Volume per atom and density of crystals of space group P6_3/mmc

Here are 15 crystals of space group P6_3/mmc with their volume per atom and density. The values were calculated with SevenNet-l3i5, using SevenNet. Only the mean atomic mass is not a calculated value here. It is taken from the formula of each crystal.

| crystal | mean atomic mass (u) | volume per atom (Å³) | density (g/cm³) |
|---|---|---|---|
| InNiAu | 123.5 | 16.623 | 12.336 |
| Ru3W | 121.8 | 14.448 | 13.995 |
| AlAgO2 | 41.7 | 11.406 | 6.072 |
| MnCoGe | 62.2 | 12.302 | 8.391 |
| Nb4AlN3 | 55.1 | 12.752 | 7.172 |
| Zr2VRe3 | 132.0 | 17.407 | 12.592 |
| AlRh3 | 83.9 | 14.145 | 9.852 |
| Zr2InC | 77.3 | 18.664 | 6.879 |
| CaGa2 | 59.8 | 21.672 | 4.585 |
| NiSiGe | 53.1 | 13.943 | 6.328 |
| InAu2 | 169.6 | 19.675 | 14.313 |
| TaCr2 | 95.0 | 13.916 | 11.333 |
| Ti2InN | 56.1 | 14.609 | 6.381 |
| NaBC | 15.3 | 9.635 | 2.632 |
| Zr4Al3C6 | 39.8 | 12.487 | 5.298 |

There is a tendency for a larger volume per atom to go with a higher mean atomic mass. It is a tendency, not a strict rule. Compare CaGa2 with Ru3W: the volume per atom is 21.672 Å³ for CaGa2 and 14.448 Å³ for Ru3W, so CaGa2 has the larger volume per atom. Even so, its mean atomic mass of 59.8 u is lower than the 121.8 u of Ru3W. Likewise, NiSiGe has a larger volume per atom than MnCoGe (13.943 Å³ and 12.302 Å³), but the mean atomic mass of NiSiGe is lower than that of MnCoGe, with 53.1 u against 62.2 u. Of the crystals in the table, CaGa2 has the largest volume per atom (21.672 Å³) and NaBC the smallest volume per atom (9.635 Å³).